## Overview of the band gaps of crystals that contain potassium

Using PySCF with WC, I obtained the band gaps of 8 crystals that contain potassium, listed in the table below. The structures used here are those obtained from an earlier relaxation with PBEsol. I derived the mean atomic mass from the chemical formula, not from the calculations.

```
crystal	mean atomic mass (u)	band gap (eV)
K5AgTe3 (P-62m)	76.24	1.16
KSmO2 (P6_3/mmc)	55.36	0.00
K2AgSbCl6 (Fm-3m)	52.05	1.05
KPrH2 (P-3m1)	45.51	0.00
KTi2BiO6 (P4/mmm)	43.98	1.81
KLiSe (P4/nmm)	41.67	2.53
K2S (antifluorite)	36.75	2.52
KMgF3 (cubic perovskite)	24.08	7.11
```

There is a general tendency for the band gap to be smaller when the mean atomic mass is higher. For K5AgTe3 and KPrH2, the trend is reversed: K5AgTe3 has the higher mean atomic mass of the two (76.24 u and 45.51 u), but the band gap of K5AgTe3 (1.16 eV) is larger than that of KPrH2 (0.00 eV).